Crystals that contain zirconium: maximum zone-centre phonon frequency without LO shift, elastic constant C44 and transverse speed of sound

For 13 crystals that contain zirconium, I ran MACE-MPA-0 calculations in MACE and collected the maximum zone-centre phonon frequency without LO shift, elastic constant C44 and transverse speed of sound in the table below.

| crystal | max. phonon at Γ, no LO shift (cm⁻¹) | C44 (GPa) | transverse speed of sound (km/s) |
|---|---|---|---|
| ZrHf2C2N (P3m1) | 590.78 | 192 | 4.147 |
| ZrCrN2 (R-3m) | 461.41 | 117 | 3.894 |
| Zr2Hf3N5 (I4/mmm) | 453.42 | 103 | 3.396 |
| Zr4HfN5 (I4/m) | 481.89 | 103 | 3.909 |
| Ba3Zr2PbO9 (P-3m1) | 724.61 | 76 | 3.287 |
| ZrCrN2 (P4/mmm) | 485.02 | 73 | 3.901 |
| ZrTi2N2O (I4mm) | 545.18 | 69 | 3.804 |
| Zr6ZnSb2 (P-62m) | 187.23 | 68 | 2.621 |
| Sr3Zr2RuO9 (P4/mmm) | 757.94 | 64 | 3.813 |
| MgZr2P3Cl (P4/mmm) | 272.63 | 35 | 3.793 |
| ZrHfSiGe (P4/mmm) | 303.85 | 32 | 2.743 |
| Ba2ZrTiSe6 (Fm-3m) | 245.53 | 21 | 2.078 |
| Zr3Ge4Sn (P-43m) | 178.72 | 4 | 0.891 |

Sr3Zr2RuO9 has the highest maximum zone-centre phonon frequency without LO shift in the table at 757.94 cm⁻¹, and Zr3Ge4Sn the lowest maximum zone-centre phonon frequency without LO shift at 178.72 cm⁻¹. There is a tendency for the transverse speed of sound to be higher where the maximum zone-centre phonon frequency without LO shift is higher. An exception to this is Ba3Zr2PbO9 compared with ZrCrN2 (R-3m). Its maximum zone-centre phonon frequency without LO shift is higher (724.61 cm⁻¹ against 461.41 cm⁻¹), and still its transverse speed of sound (3.287 km/s) is lower than that of ZrCrN2 (R-3m) (3.894 km/s).